**Calculated elastic constant C12, volume per atom, minimum optical phonon frequency and elastic constant C33 of crystals of space group P-6m2 that contain oxygen**

The values below are calculated, not measured. They give the elastic constant C12, volume per atom, minimum optical phonon frequency and elastic constant C33 of 11 crystals of space group P-6m2 that contain oxygen, from MACE-MPA-0 runs in MACE 0.3.16.

```
crystal    C12 (GPa)  volume per atom (Å³)  min. optical phonon at Γ (cm⁻¹)  C33 (GPa)
ZnAl2SnO6      394.8                  11.7                           -95.47      65.33
La4P2O3         77.2                  21.8                           -73.56     167.04
Na2GeSnO4      161.2                  14.7                           -30.35     151.76
MgIn2SnO6      171.9                  13.2                           -26.91     166.53
La2MoN2O2      162.4                  16.3                            11.15     250.39
In2AgAuO4       59.8                  15.6                            39.14     264.07
MgIn2GeO6      145.5                  12.3                            65.11     164.87
Sc2PdSnO6      204.3                  12.8                            75.05     192.19
MgIn2SiO6      184.2                  11.8                            75.61     145.82
Y2ScAlO6       112.7                  13.0                           100.41     227.10
SrCaO2          76.3                  15.9                           133.74     246.11
```

The elastic constant C12 ranges from 59.8 GPa for In2AgAuO4 to 394.8 GPa for ZnAl2SnO6. In most cases, a crystal with a higher elastic constant C12 has a smaller volume per atom. This is a tendency, not a law. MgIn2GeO6 and MgIn2SnO6 are a counterexample. With 171.9 GPa against 145.5 GPa, MgIn2SnO6 has the higher elastic constant C12. But its volume per atom is larger: 13.2 Å³, against 12.3 Å³ for MgIn2GeO6. La4P2O3 and SrCaO2 have nearly the same elastic constant C12: 77.2 GPa and 76.3 GPa. Their volume per atom differs clearly, 21.8 Å³ against 15.9 Å³. Going down a group changes one element in MgIn2SiO6 184.2 GPa, MgIn2GeO6 145.5 GPa, MgIn2SnO6 171.9 GPa. The elastic constant C12 does not simply rise or fall. Read negative entries as imaginary frequencies. Where one appears, the structure is not stable in this form. Not every crystal here may be possible to make. Calculations of this kind cannot tell, and some are known only on paper.